This entry holds the gap between filled and empty levels and defect formation energy of 6 point defects in crystals that contain antimony, as calculated with PBE+D3(BJ) in GPAW.

| crystal | crystal structure | defect | gap between filled and empty levels (eV) | defect formation energy (eV) |
|---|---|---|---|---|
| Bi5SbTe6 | P3m1 | Te vacancy (site 2 of 6), cell of 35 atoms | 0.14 | 1.629 |
| BiSb3Te6 | R3m | Te vacancy (site 2 of 6), cell of 29 atoms | 0.13 | 1.590 |
| Sb2Te2Se | Cm | Se vacancy (site 2 of 3), cell of 29 atoms | 0.16 | 1.591 |
| Bi3Sb3Te8Se | Cm | Se-on-Te antisite (site 1 of 8), cell of 30 atoms | 0.07 | -0.170 |
| Sb2TeSe2 | R-3m | Te-on-Se antisite, cell of 35 atoms | 0.09 | 0.220 |
| BiSb3Te4Se2 | Pm | Bi-on-Sb antisite (site 1 of 3), cell of 30 atoms | 0.06 | -0.273 |

The Te vacancy in Bi5SbTe6 has the highest defect formation energy here, at 1.629 eV, and the Bi-on-Sb antisite in BiSb3Te4Se2 the lowest, at -0.273 eV. On the whole, the gap between filled and empty levels rises with the defect formation energy: where the defect formation energy is higher, the gap between filled and empty levels is mostly larger too. The tendency does not hold for the Te vacancy in Bi5SbTe6 and the Se vacancy in Sb2Te2Se. Although the Te vacancy in Bi5SbTe6 has the higher defect formation energy, 1.629 eV compared with 1.591 eV, its gap between filled and empty levels of 0.14 eV is smaller than the 0.16 eV of the Se vacancy in Sb2Te2Se.

All defects are taken as neutral. Their energies refer to atoms exchanged with the pure elements.